**The volume per atom and density of crystals that contain nitrogen**

Each of the 13 crystals that contain nitrogen below appears with its volume per atom and density. The values come from calculations with PBEsol in VASP 6.6.1.

| crystal | structure | volume per atom (Å³) | density (g/cm³) |
|---|---|---|---|
| Hf6CN5 | P-3m1 | 11.5 | 13.901 |
| Y3In2N5 | Immm | 13.7 | 6.871 |
| Y3ScGa2N6 | Cm | 14.7 | 5.048 |
| Co3InN | Pm-3m | 10.9 | 9.310 |
| YScAl2N4 | C2/m | 10.6 | 4.792 |
| Al5AsP2N2 | I-4m2 | 16.1 | 3.090 |
| Zr4SiN3 | P2/m | 13.7 | 6.569 |
| TiSi5N8 | F-43m | 8.7 | 4.073 |
| Si4GeSnN8 | P1 | 10.7 | 4.599 |
| NbMoN2 | P-6 | 11.0 | 8.217 |
| AlB3Sb2N2 | P3m1 | 13.1 | 5.245 |
| LiTa2SbN4 | I-4m2 | 10.9 | 10.434 |
| Ta4CN | P-3 | 13.3 | 15.553 |

TiSi5N8 has the smallest volume per atom of the set and Al5AsP2N2 the largest, with 8.7 Å³ and 16.1 Å³. The volume per atom and the density show no clear relation in this table.

Density depends only on the mean atomic mass and the volume per atom, as their ratio. Expressing mass in u and volume in Å³, the ratio times 1.6605 gives the density in g/cm³. The volume per atom hardly separates Si4GeSnN8 from LiTa2SbN4, at 10.7 Å³ and 10.9 Å³, while the density does, at 4.599 g/cm³ and 10.434 g/cm³. Whether all of these crystals can be made is a question that calculations of this kind do not answer, and some of them exist only on paper.